Values of lattice parameter c, lattice parameter b and formation energy across crystals of space group Fmmm that contain sulfur

We ran SevenNet-0 calculations in SevenNet on 6 crystals of space group Fmmm that contain sulfur and collected their lattice parameter c, lattice parameter b and formation energy in the table below. No calculation is needed for the mean atomic mass: it follows from the chemical formula.

| crystal | c (Å) | mean atomic mass (u) | b (Å) | formation energy (eV/atom) |
|---|---|---|---|---|
| GaInTeS | 11.786 | 86.1 | 10.911 | −0.27 |
| Rb2Pt3S4 | 13.640 | 98.3 | 10.673 | −0.73 |
| GaTlTeS | 11.745 | 108.4 | 10.559 | −0.03 |
| Rb2Cu3S4 | 14.175 | 54.4 | 10.034 | −0.49 |
| Rb2Ni3S4 | 14.164 | 52.8 | 9.891 | −0.74 |
| Rb2Co3S4 | 13.890 | 52.9 | 9.693 | −0.61 |

On the whole, the mean atomic mass goes up as the lattice parameter b goes up. Expect some exceptions. An exception to watch for is GaInTeS. Its lattice parameter b of 10.911 Å is above the 10.559 Å of GaTlTeS, and still its mean atomic mass (86.1 u) is lower than that of GaTlTeS (108.4 u). The largest lattice parameter b belongs to GaInTeS, with 10.911 Å, and the smallest lattice parameter b to Rb2Co3S4, with 9.693 Å.